The table below lists the defect formation energy and outward shift of the neighbours of 15 boron vacancies, all calculated with SevenNet-l3i5 in SevenNet.

| crystal | crystal structure | defect | defect formation energy (eV) | mean outward shift of neighbours (Å) |
|---|---|---|---|---|
| MnB2 | P6/mmm | B vacancy, cell of 23 atoms | 0.0 | -0.082 |
| AlB5Sb6 | P3m1 | B vacancy (site 5 of 5), cell of 47 atoms | 0.6 | -0.036 |
| B2SbAs | R3m | B vacancy (next to 3 As and 1 Sb), cell of 31 atoms | 1.0 | -0.030 |
| FeCo2NiB4 | Amm2 | B vacancy (next to 2 B, 3 Co, 2 Fe and 2 Ni), cell of 23 atoms | 1.0 | -0.007 |
| Ni2B | I4/mcm | B vacancy, cell of 23 atoms | 1.1 | 0.002 |
| TiTaB4 | P6/mmm | B vacancy, cell of 23 atoms | 1.2 | 0.020 |
| EuB6 | Pm-3m | B vacancy, cell of 27 atoms | 1.8 | 0.016 |
| HfB2 | P6/mmm | B vacancy, cell of 23 atoms | 2.0 | 0.079 |
| BaB6 | R-3m | B vacancy, +3% biaxial strain in the (111) plane, cell of 27 atoms | 2.1 | 0.116 |
| B6P | R-3m | B vacancy (next to 5 B and 1 P), cell of 27 atoms | 2.8 | -0.036 |
| AlBN2 | P3m1 | B vacancy, cell of 35 atoms | 3.9 | 0.083 |
| Al3GaB2N6 | Cm | B vacancy (site 2 of 2), cell of 35 atoms | 5.7 | 0.336 |
| CsRbB2C14 | Imm2 | B vacancy, cell of 35 atoms | 6.1 | 0.011 |
| MgTiB2O6 | R-3 | B vacancy, cell of 39 atoms | 9.9 | 0.205 |
| KBe2BO3F2 | R32 | B vacancy, cell of 35 atoms | 11.1 | 0.097 |

Of all the entries, the B vacancy in MnB2 shows the lowest defect formation energy and the B vacancy in KBe2BO3F2 the highest, with values of 0.0 eV and 11.1 eV respectively. As a rule, though not without exceptions, the crystals whose defect formation energy is higher are also those whose outward shift of the neighbours is larger. A case that does not fit is that of the B vacancy in B6P and the B vacancy in TiTaB4. The defect formation energy is 2.8 eV for the B vacancy in B6P and 1.2 eV for the B vacancy in TiTaB4, and the outward shift of the neighbours is -0.036 Å and 0.020 Å, so the crystal with the higher defect formation energy here has the smaller outward shift of the neighbours.

The defect energies are for neutral defects, with atoms exchanged with the pure elements.